Listed below are the density, minimum direct gap and lattice parameter a of 8 crystals of space group R3m that contain selenium. All values were obtained from calculations with PW91 in SIESTA 5.4.2.

```
crystal      density (g/cm³)  minimum direct gap (eV)  a (Å)
MgCd4Te2Se3            5.039                     0.36   4.48
Cd4HgSe5               5.785                     0.15   4.40
Cd4Se3S                5.170                     0.62   4.34
Cd2SeS                 4.995                     0.70   4.29
Mg4Se3S                2.882                     2.63   4.21
Mg5SeS4                2.241                     2.71   4.10
Zn5SeS4                4.296                     1.60   3.88
Mg5Zn3Se8              4.769                     0.52   3.84
```

The smallest lattice parameter a is obtained for Mg5Zn3Se8, with 3.84 Å, and the largest for MgCd4Te2Se3, with 4.48 Å. Crystals with a higher density mostly have a larger lattice parameter a as well. This does not hold for Mg5Zn3Se8 and Mg4Se3S. The density of Mg5Zn3Se8 is higher (4.769 g/cm³ against 2.882 g/cm³), but its lattice parameter a is smaller (3.84 Å against 4.21 Å). A mean lattice parameter a of 4.38 Å is found for the 4 crystals that contain cadmium, compared with 4.01 Å for the rest.

Volumes calculated with PW91 are usually slightly larger than measured ones, so the densities come out slightly too low.